Band gap on the k-point mesh, net spin moment per atom, volume per atom and formation energy of crystals of space group Pm

PBE+U calculations performed in VASP provide the band gap on the k-point mesh, net spin moment per atom, volume per atom and formation energy of the 14 crystals of space group Pm collected here. Zero stands for any gap under 0.1 eV.

```
crystal	gap on the k-point mesh (eV)	net moment per atom (μB)	volume per atom (Å³)	formation energy (eV/atom)
Mn3CoP4O16	0.84	0.00	11.99	-2.35
V8MnHg3O16	0.76	0.25	12.49	-2.09
V3MnAg2O10	0.00	0.25	13.73	-1.83
KLi3Fe4F12	3.59	0.00	12.35	-2.77
Eu2Mn3Cu9As7	0.00	0.47	16.36	-0.29
KNa3Mn4F12	3.81	0.00	13.85	-2.99
Mn3CrP4O16	0.33	0.62	11.91	-2.47
NaLiCr3O7	0.00	0.50	11.83	-2.00
LiMn4TlO10	0.18	0.75	12.74	-1.53
V7FeAg4O16	0.66	0.54	11.13	-1.90
TaNb3V4O20	1.98	0.00	17.27	-2.76
Li5Ni3As4O16	0.00	0.18	10.95	-1.84
Ca5Fe4NO13	0.66	0.04	12.47	-2.25
V3MnP4O16	0.50	0.42	12.37	-2.62
```

A larger band gap on the k-point mesh is, for most entries, accompanied by a smaller net spin moment per atom. This does not apply to every pair. V7FeAg4O16 has a larger band gap on the k-point mesh than Li5Ni3As4O16 (0.66 eV and 0.00 eV) and nevertheless a larger net spin moment per atom (0.54 μB and 0.18 μB).